**Net spin moments per atom for a set of crystals of four elements**

For this report I calculated the net spin moments per atom of 17 crystals of four elements, using r2SCAN in VASP, and the results are gathered in the table below. Before these calculations, the structures were relaxed using a different method, PBE. The mean atomic mass in the table is not a calculated result, as it follows directly from the chemical formula.

| crystal | structure | net moment per atom (μB) | mean atomic mass (u) |
|---|---|---|---|
| AlCoNiPt | P4mm | 0.41 | 84.9 |
| InFe2Co4Ge | R-3m | 1.38 | 66.9 |
| Mn6GaInC2 | P4/mmm | 1.75 | 53.8 |
| NbFePb2O6 | Pmm2 | 0.50 | 65.9 |
| CeCuAgGe2 | I-4m2 | 0.19 | 91.4 |
| TiTaPb2O6 | P4/mmm | 0.08 | 73.9 |
| TiMn2BiO6 | R3 | 0.10 | 46.3 |
| TiNbV2O8 | C2/m | 0.25 | 30.9 |
| KGdMo2O6 | P4/mmm | 0.69 | 48.4 |
| MgZn4CuO6 | P3m1 | 0.08 | 37.1 |
| TiCo6Si3Ge3 | P3m1 | 0.26 | 54.1 |
| K2OsBrCl5 | I4mm | 0.22 | 58.4 |
| AlFeBi2O6 | R-3 | 0.50 | 59.7 |
| LiHfFeO4 | I-4m2 | 0.00 | 43.6 |
| AlCo4SiO8 | F-43m | 0.93 | 29.9 |
| KNaNiF4 | I4mm | 0.00 | 28.1 |
| K2ReICl5 | I4mm | 0.33 | 63.2 |

I could not find a clear connection between the net spin moment per atom and the mean atomic mass in these results.